In the table, 8 crystals that contain cadmium are listed together with their volume per atom and elastic constant C12, obtained from CHGNet 0.3.0 calculations performed in the chgnet package.

```
crystal    structure  volume per atom (Å³)  C12 (GPa)
CdNiO2          R-3m                 11.49      115.3
MgCdCo4O6       P3m1                 12.99       82.1
MgZnCd2O4        R3m                 14.68       69.5
CdAg         WC type                 19.65       51.4
MgCd2HgO4        R3m                 16.28       78.2
CdCuO2        P4/mmm                 11.77      120.0
MgZn4CdO6       P3m1                 13.11       86.7
BaCd2Sb2       P-3m1                 33.71       23.1
```

The lowest elastic constant C12 was calculated for BaCd2Sb2, 23.1 GPa, whereas CdCuO2 reaches the highest elastic constant C12 in the set, 120.0 GPa. The elastic constants C12 roughly run against the volumes per atom, with the lower elastic constants C12 found mostly among the crystals of larger volume per atom. This does not hold for MgCd2HgO4 compared with MgZnCd2O4. With a larger volume per atom, 16.28 Å³ versus 14.68 Å³, MgCd2HgO4 nonetheless has a higher elastic constant C12, 78.2 GPa versus 69.5 GPa.